**Calculated elastic constant C13 and band gap of crystals of three elements**

Here we look at 8 crystals of three elements. For each of them the table gives the elastic constant C13 and band gap, calculated with PBEsol in GPAW 26.7.0.

\begin{tabular}{lrr}
\hline
crystal & C13 (GPa) & band gap (eV) \\
\hline
SrPd2O6 (P-31m) & 68 & 0.00 \\
BaAgBi (P6\_3/mmc) & 22 & 0.00 \\
TaNb2C3 (P-3m1) & 205 & 0.00 \\
NbSiBi (P4/nmm) & 78 & 0.00 \\
Sc2CS (P3m1) & 70 & 1.22 \\
YGaO3 (P6\_3/mmc) & 146 & 2.40 \\
AlBN2 (P-4m2) & 174 & 2.92 \\
CsGaF4 (I-4m2) & 12 & 5.31 \\
\hline
\end{tabular}

No clear connection between the elastic constant C13 and the band gap can be seen among the crystals listed. Among the crystals in the table, TaNb2C3 has the highest elastic constant C13 (205 GPa), and CsGaF4 has the lowest elastic constant C13 (12 GPa).

As a rule, PBEsol underestimates band gaps compared with measurement.